# A table of crystals of three elements with their birefringence, effective electron mass, refractive index and effective hole mass

The table below lists the birefringence, effective electron mass, refractive index and effective hole mass of 18 crystals of three elements, as calculated with PBEsol in VASP 6.6.1.

<table>
<tr><th>crystal</th><th>birefringence, extraordinary less ordinary index</th><th>electron mass (mₑ)</th><th>long-wavelength refractive index</th><th>hole mass (mₑ)</th></tr>
<tr><td>Sr3SbCl3 (Pm-3m)</td><td>0.00</td><td>0.404</td><td>2.14</td><td>0.32</td></tr>
<tr><td>Mg5Te4Se (I-4)</td><td>0.00</td><td>0.168</td><td>2.34</td><td>0.44</td></tr>
<tr><td>Ge5SnC6 (P31m)</td><td>0.06</td><td>0.337</td><td>2.88</td><td>0.44</td></tr>
<tr><td>Mg4Te3Se (P-4m2)</td><td>0.01</td><td>0.189</td><td>2.33</td><td>0.44</td></tr>
<tr><td>MgZnS2 (R3m)</td><td>-0.04</td><td>0.194</td><td>2.25</td><td>0.46</td></tr>
<tr><td>GeCS4 (I-4)</td><td>0.05</td><td>0.813</td><td>2.69</td><td>0.46</td></tr>
<tr><td>Na5Li3Te4 (P-43m)</td><td>0.00</td><td>0.220</td><td>2.14</td><td>0.58</td></tr>
<tr><td>Mg4SeO3 (Pm-3m)</td><td>0.00</td><td>0.255</td><td>2.05</td><td>0.62</td></tr>
<tr><td>BaLi2S2 (P-3m1)</td><td>-0.01</td><td>0.651</td><td>2.15</td><td>0.66</td></tr>
<tr><td>KAg3Cl4 (Pm-3m)</td><td>0.00</td><td>0.275</td><td>2.15</td><td>0.77</td></tr>
<tr><td>ScGaO3 (P3m1)</td><td>-0.27</td><td>0.375</td><td>2.15</td><td>1.06</td></tr>
<tr><td>Ba3SrCl8 (Pm-3m)</td><td>0.00</td><td>0.613</td><td>1.74</td><td>1.11</td></tr>
<tr><td>Mg4TiN4 (P-43m)</td><td>0.00</td><td>2.595</td><td>2.51</td><td>1.20</td></tr>
<tr><td>ScGa3O6 (R3)</td><td>-0.05</td><td>0.314</td><td>2.13</td><td>1.87</td></tr>
<tr><td>CdPb3F8 (Pm-3m)</td><td>0.00</td><td>1.540</td><td>1.83</td><td>2.32</td></tr>
<tr><td>YGaO3 (R3c)</td><td>-0.06</td><td>0.454</td><td>2.13</td><td>2.41</td></tr>
<tr><td>YTaO4 (I4_1/amd)</td><td>0.14</td><td>0.595</td><td>1.99</td><td>4.85</td></tr>
<tr><td>HfSiO4 (I-4m2)</td><td>0.04</td><td>1.652</td><td>1.97</td><td>5.28</td></tr>
</table>

The refractive index ranges from 1.74 for Ba3SrCl8 to 2.88 for Ge5SnC6. A general tendency may be observed here: the larger the effective hole mass, the lower, as a rule, the refractive index. The tendency does not hold in every case. Compare Mg4TiN4 and Sr3SbCl3: the former has the larger effective hole mass (1.20 mₑ against 0.32 mₑ), but its refractive index is higher (2.51 against 2.14). Consider, too, YGaO3 and Ba3SrCl8. Here YGaO3 has the larger effective hole mass, 2.41 mₑ against 1.11 mₑ, while its refractive index of 2.13 is higher than that of Ba3SrCl8 (1.74).